In this table you will find 14 single layers. I computed their band gap and electron affinity with LDA, running VASP. Before these calculations, the structures had been relaxed with another method, namely PBE+D3(BJ).

```
crystal   band gap (eV)  electron affinity (eV)
ScSbTe3             0.4                    5.07
As2Te3              0.6                    4.35
P                   0.7                    4.44
Hf3TeS5             0.7                    5.26
Bi4Te5Se            0.8                    4.74
Hf3SeS5             0.9                    5.40
ZrHfS4              1.0                    5.55
Bi2TeSe2            1.1                    5.04
PtSnS4              1.1                    5.14
ZnGeBr6             1.3                    5.76
MgGeBr6             1.5                    5.82
GeAsSe              1.8                    4.06
CdGeI4              1.8                    4.27
BiClO               2.7                    5.02
```

If we sort the table by band gap, ScSbTe3 comes at one end with 0.4 eV and BiClO at the other with 2.7 eV. Knowing the electron affinity of a crystal in this table tells us little about its band gap. Among the 5 crystals that contain tellurium, the band gap averages 0.7 eV. Among the others it averages 1.4 eV.